Table of density and volume per atom for crystals of space group Pmm2 that contain phosphorus

For 8 crystals of space group Pmm2 that contain phosphorus I ran PET-OMAD-S+D3(BJ) calculations in UPET. The table shows the resulting density and volume per atom. The average atomic mass is fixed by the formula, so it doesn't depend on the calculations.

| crystal | mean atomic mass (u) | density (g/cm³) | volume per atom (Å³) |
|---|---|---|---|
| AlB3P2N2 | 19 | 2.505 | 12.38 |
| GaB3P2N2 | 24 | 3.151 | 12.66 |
| InB3P2N2 | 30 | 3.689 | 13.35 |
| AlInAsP | 62 | 4.403 | 23.36 |
| AlIn3P4 | 62 | 4.398 | 23.38 |
| Al4Sb3P | 63 | 4.055 | 25.81 |
| AlInSbP | 74 | 4.690 | 26.07 |
| SrPbPI | 113 | 4.547 | 41.33 |

I see a tendency for a higher mean atomic mass to come with a larger volume per atom, with a few entries that don't follow it. In the series AlB3P2N2 12.38 Å³, GaB3P2N2 12.66 Å³, InB3P2N2 13.35 Å³, where only one element changes down a group, the volume per atom increases each time.